For 8 crystals that contain selenium, the longitudinal speed of sound, transverse speed of sound and maximum zone-centre phonon frequency without LO shift given below were computed with UPET at the PET-OMat-S level.

```
crystal      structure  longitudinal speed of sound (km/s)  transverse speed of sound (km/s)  max. phonon at Γ, no LO shift (cm⁻¹)
SnSb2Te2Se2       R-3m                               3.302                               1.6                                   169
CuHgSeS           P3m1                               3.335                               1.4                                   291
MnCdSe2            R3m                               3.588                               1.6                                   203
Sc2AgAsSe2       I-4m2                               3.671                               1.2                                   265
Mg2Cd2TeSe3        R3m                               3.714                               1.8                                   304
In2SeS2             C2                               4.189                               1.9                                   300
Zn5CdSeS5         P3m1                               4.832                               2.6                                   329
MoSe2O9           Cmmm                               7.894                               5.0                                   761
```

Among the crystals considered, MoSe2O9 has the highest maximum zone-centre phonon frequency without LO shift (761 cm⁻¹), while SnSb2Te2Se2 has the lowest (169 cm⁻¹). The longitudinal speed of sound generally follows the maximum zone-centre phonon frequency without LO shift, being higher in crystals whose maximum zone-centre phonon frequency without LO shift is higher. This tendency is not without exceptions. Although CuHgSeS has the higher maximum zone-centre phonon frequency without LO shift (291 cm⁻¹ against 203 cm⁻¹ for MnCdSe2), its longitudinal speed of sound of 3.335 km/s is lower than that of MnCdSe2, 3.588 km/s.